On the Debye temperature, bulk modulus and Young's modulus of crystals that contain iron

The following table lists 16 crystals that contain iron together with their Debye temperature, bulk modulus and Young's modulus, values that were obtained from PET-OMat-S calculations carried out in UPET 0.3.1. Unlike the other columns, the mean atomic mass is not calculated but simply follows from the formula of each crystal.

\begin{tabular}{lrrrr}
\hline
crystal & elastic Debye temperature (K) & bulk modulus (GPa) & Young's modulus (GPa) & mean atomic mass (u) \\
\hline
MnFeC2O6 (R-3) & 545.8 & 101 & 122.47 & 23 \\
AlFe2SbO6 (R3) & 572.1 & 172 & 206.48 & 36 \\
LaFeAs2O6 (R3m) & 256.6 & 68 & 45.67 & 44 \\
La2AlFeO6 (P4/mmm) & 588.2 & 128 & 254.41 & 46 \\
Fe8CN (Fm-3m) & 374.8 & 160 & 122.11 & 47 \\
MnFeCoNi (Pmm2) & 509.1 & 120 & 242.08 & 57 \\
FeCo8Se4S4 (I4/mmm) & 370.5 & 121 & 125.59 & 57 \\
Fe2CoNi (Cmcm) & 400.4 & 179 & 163.14 & 57 \\
Fe2CoCu (I4/mmm) & 389.1 & 157 & 155.95 & 59 \\
MnFeNi5Ru (Pmm2) & 467.0 & 171 & 234.57 & 63 \\
La2Al3Fe (R-3m) & 319.7 & 71 & 98.03 & 69 \\
Fe2Co6Ni6PdPt (I-42m) & 426.4 & 177 & 218.87 & 70 \\
MnFe9PdPt (Pm) & 347.1 & 150 & 148.02 & 72 \\
ZnFeNiAg (Pmm2) & 308.7 & 124 & 114.58 & 72 \\
Fe6CoNi2Pd2Pt (Cm) & 384.3 & 154 & 189.43 & 77 \\
FeCo6Pt7 (C2/m) & 345.5 & 137 & 235.97 & 127 \\
\hline
\end{tabular}

- On the whole, crystals with a higher Young's modulus also tend to have a higher Debye temperature, although the tendency is not without exceptions.
- An exception can be seen in FeCo6Pt7 compared with MnFeC2O6, since FeCo6Pt7 has a higher Young's modulus (235.97 GPa as opposed to 122.47 GPa) but a lower Debye temperature (345.5 K as opposed to 545.8 K).
- The mean Debye temperature is 490.7 K among the 4 crystals that contain oxygen and 386.9 K among those that do not.